The table covers 10 crystals of space group Pmc2_1. Its columns give the maximum atomic spin moment and mean nearest-neighbour distance, computed with PBE in VASP.

<table>
<tr><th>crystal</th><th>max. spin moment of an atom (μB)</th><th>mean nearest-neighbour distance (Å)</th></tr>
<tr><td>FeCoNi</td><td>2.5</td><td>2.479</td></tr>
<tr><td>Al2FeCo</td><td>2.0</td><td>2.465</td></tr>
<tr><td>VCo2NiSi2</td><td>0.9</td><td>2.302</td></tr>
<tr><td>MnRuP2</td><td>0.3</td><td>2.275</td></tr>
<tr><td>FeCo2WP2</td><td>2.0</td><td>2.235</td></tr>
<tr><td>MnZnO2</td><td>4.4</td><td>2.021</td></tr>
<tr><td>ZnCuO2</td><td>0.6</td><td>1.987</td></tr>
<tr><td>HfVO4</td><td>1.0</td><td>1.882</td></tr>
<tr><td>TiVO4</td><td>1.0</td><td>1.825</td></tr>
<tr><td>FeCoC2</td><td>2.1</td><td>1.728</td></tr>
</table>

The largest maximum atomic spin moment belongs to MnZnO2, with 4.4 μB. The smallest maximum atomic spin moment belongs to MnRuP2, with 0.3 μB. The mean nearest-neighbour distance says little about the maximum atomic spin moment here. The two do not follow each other in any clear way.